# Crystals of three elements compared by volume per atom and density

For this comparison I took 13 crystals of three elements and calculated their volume per atom and density with PBE, using VASP. I include the mean atomic mass for reference. It depends only on the formula.

| crystal | structure | volume per atom (Å³) | density (g/cm³) | mean atomic mass (u) |
|---|---|---|---|---|
| MgCd3Te4 | I-42m | 35.78 | 5.1 | 109 |
| RbGe2Sb3 | P6/mmm | 30.71 | 5.4 | 99 |
| NdTl2P3 | Pmm2 | 25.45 | 7.0 | 108 |
| HfGa2As2 | P-3m1 | 21.90 | 7.1 | 94 |
| CsInH4 | P4/mmm | 20.36 | 3.4 | 42 |
| HfWS4 | P-6m2 | 18.71 | 7.3 | 82 |
| Zn2InO | P4/mmm | 18.03 | 6.0 | 65 |
| K3HF4 | P1 | 17.71 | 2.3 | 24 |
| TiMoSi6 | Fm-3m | 14.13 | 4.6 | 39 |
| ScAl3N3 | Cm | 13.27 | 3.0 | 24 |
| Na4HF3 | Pmmm | 13.22 | 2.4 | 19 |
| Cr3RhB | Pm-3m | 11.65 | 7.7 | 54 |
| MgTi2N3 | P4/mmm | 9.51 | 4.7 | 27 |

Crystals with a higher density mostly turn out to have a higher mean atomic mass as well. The rule does not hold for Cr3RhB compared with MgCd3Te4. Its density is higher (7.7 g/cm³ versus 5.1 g/cm³), but its mean atomic mass is lower (54 u versus 109 u).

I find the comparison between MgCd3Te4 and Cr3RhB instructive. MgCd3Te4 has the heavier atoms, but each takes up 35.78 Å³, against 11.65 Å³ in Cr3RhB. Since density is the mean atomic mass divided by the volume per atom, that larger volume is what makes MgCd3Te4 the less dense crystal. The 3 crystals that contain hydrogen average 2.7 g/cm³ in density. The remaining ones average 5.8 g/cm³.